For 9 crystals that contain silver, the elastic constant C44 and elastic constant C12 were calculated with AM05, using SIESTA, and are collected in the table that follows.

<table>
<tr><th>crystal</th><th>C44 (GPa)</th><th>C12 (GPa)</th></tr>
<tr><td>Rb3K3Ag2O2 (P-4m2)</td><td>9.57</td><td>7.9</td></tr>
<tr><td>Na3AgO2 (R-3m)</td><td>2.67</td><td>34.5</td></tr>
<tr><td>InCd2AgSe4 (I-42m)</td><td>21.38</td><td>48.8</td></tr>
<tr><td>LiAg (CsCl type)</td><td>39.75</td><td>48.9</td></tr>
<tr><td>NaAg2 (P6/mmm)</td><td>1.52</td><td>51.0</td></tr>
<tr><td>MgAg (CsCl type)</td><td>60.68</td><td>60.3</td></tr>
<tr><td>ScAg (CsCl type)</td><td>53.76</td><td>80.5</td></tr>
<tr><td>LiAg7 (Fm-3m)</td><td>62.03</td><td>87.6</td></tr>
<tr><td>Cu3Ag (Cu3Au type)</td><td>98.20</td><td>145.9</td></tr>
</table>

A higher elastic constant C12 is generally accompanied by a higher elastic constant C44 in this table. One exception is NaAg2. Its elastic constant C12 of 51.0 GPa exceeds the 7.9 GPa of Rb3K3Ag2O2, while its elastic constant C44, at 1.52 GPa, is lower than that of Rb3K3Ag2O2, at 9.57 GPa. The highest elastic constant C44 in the table belongs to Cu3Ag (98.20 GPa), the lowest to NaAg2 (1.52 GPa).